# Calculated density of states near the Fermi level, maximum shift of a host atom and outward shift of the neighbours of point defects in crystals that contain palladium

The table lists the density of states near the Fermi level, maximum shift of a host atom and outward shift of the neighbours of 8 point defects in crystals that contain palladium, as calculated with PBEsol in VASP 6.6.1.

```
crystal	crystal structure	defect	DOS within 0.4 eV of the Fermi level (states/eV per atom)	max. shift of a host atom (Å)	mean outward shift of neighbours (Å)
PdSbSe	P2_13	Pd-on-Se antisite, cell of 24 atoms	0.427	0.5	-0.047
Cu3Pd	P4/mmm	Cu vacancy (site 1 of 2), −2% biaxial strain in the (001) plane, cell of 31 atoms	0.362	0.1	-0.020
Ni2Pd	P-3m1	Ni vacancy, cell of 26 atoms	1.497	0.1	-0.017
Pd2As	P-62m	Pd vacancy (11-fold site), cell of 26 atoms	0.498	0.1	0.008
Li2ZnPd4Sn	R-3m	Sn-on-Zn antisite, cell of 32 atoms	0.389	0.1	0.060
LaZnPd2	P6_3/mmc	Zn vacancy, cell of 31 atoms	0.470	0.0	-0.022
Zn3Pd	P-6m2	Pd vacancy, cell of 35 atoms	0.363	0.1	-0.062
PdSe	NiAs type	Pd vacancy, cell of 35 atoms	0.550	0.1	-0.044
```

The density of states near the Fermi level is highest for the Ni vacancy in Ni2Pd, at 1.497 states/eV per atom, and lowest for the Cu vacancy in Cu3Pd, at 0.362 states/eV per atom. There is no clear tendency linking the density of states near the Fermi level to the outward shift of the neighbours here.